Quantum ESPRESSO calculations at the PBEsol level provide the formation energy and band gap listed here for 15 crystals of space group I4/mmm that contain iodine. Unlike the other columns, the mean atomic mass comes directly from the formula.

```
crystal     formation energy (eV/atom)  band gap (eV)  mean atomic mass (u)
Li4I2O                           −1.59          4.194                  42.5
Cs3I2Br                          −1.77          3.870                 122.1
Ba2MgI2Cl4                       −2.09          3.576                  77.2
Na2Li2I2O                        −1.44          3.188                  47.1
K2MgI4                           −1.42          2.502                  87.2
Na4I2O                           −1.37          2.301                  51.7
K2Na2I2O                         −1.35          1.420                  56.3
Li2Ag2I2O                        −0.84          0.778                  71.3
CsAuI2Cl                         −0.98          0.446                 123.8
RbI3                             −0.83          0.000                 116.5
CsI3                             −0.82          0.000                 128.4
Ba2CuI2Cl4                       −1.67          0.000                  81.5
Sr2Cu3I2O4                       −1.39          0.000                  62.2
Ag5I4F                           −0.35          0.000                 106.6
Ag4I2O                           −0.14          0.000                 100.2
```

The highest formation energy in the table belongs to Ag4I2O (−0.14 eV/atom), the lowest to Ba2MgI2Cl4 (−2.09 eV/atom). As a rule, a larger band gap goes with a lower formation energy in this table, though not in every case.

Compared with Ba2CuI2Cl4, K2Na2I2O has the larger band gap (1.420 eV against 0.000 eV), yet its formation energy, at −1.35 eV/atom against −1.67 eV/atom, is higher. The comparison of Li2Ag2I2O with Sr2Cu3I2O4 gives one more exception. Here Li2Ag2I2O shows the larger band gap, 0.778 eV against 0.000 eV, whereas its formation energy of −0.84 eV/atom is higher than the value of −1.39 eV/atom for Sr2Cu3I2O4.